**Oxygen interstitials, computed maximum shift of a host atom and gap between filled and empty levels**

Calculated maximum shift of a host atom and gap between filled and empty levels for 11 oxygen interstitials follow. Method: PBEsol, program: Quantum ESPRESSO.

```
crystal    crystal structure                                                                    defect  max. shift of a host atom (Å)  gap between filled and empty levels (eV)
ZnF2                P4_2/mnm                                          O interstitial, cell of 25 atoms                            1.4                                     3.180
CdO                 wurtzite  O interstitial, −1% biaxial strain in the (0001) plane, cell of 37 atoms                            0.9                                     0.000
ZnO                 P4_2/mnm                                          O interstitial, cell of 33 atoms                            0.8                                     0.988
LaYTa2O8                  P2                                          O interstitial, cell of 25 atoms                            0.8                                     3.784
SnO2                  rutile                                          O interstitial, cell of 25 atoms                            0.7                                     0.981
Ta2O5                   Cmmm                                          O interstitial, cell of 29 atoms                            0.7                                     2.186
CaCl2               fluorite                                          O interstitial, cell of 25 atoms                            0.7                                     4.088
Zn3CdSeS3               P3m1                                          O interstitial, cell of 33 atoms                            0.7                                     0.721
CdNiO2                  R-3m                                          O interstitial, cell of 33 atoms                            0.6                                     0.000
Al2O3                    R-3                                          O interstitial, cell of 41 atoms                            0.5                                     4.943
AlGaAsP                 Pmm2                                          O interstitial, cell of 33 atoms                            0.4                                     1.233
```

Averaged over the 3 crystals that contain cadmium, gap between filled and empty levels is 0.240 eV. Over the remaining crystals it is 2.673 eV. The table gives no clear connection between gap between filled and empty levels and maximum shift of a host atom.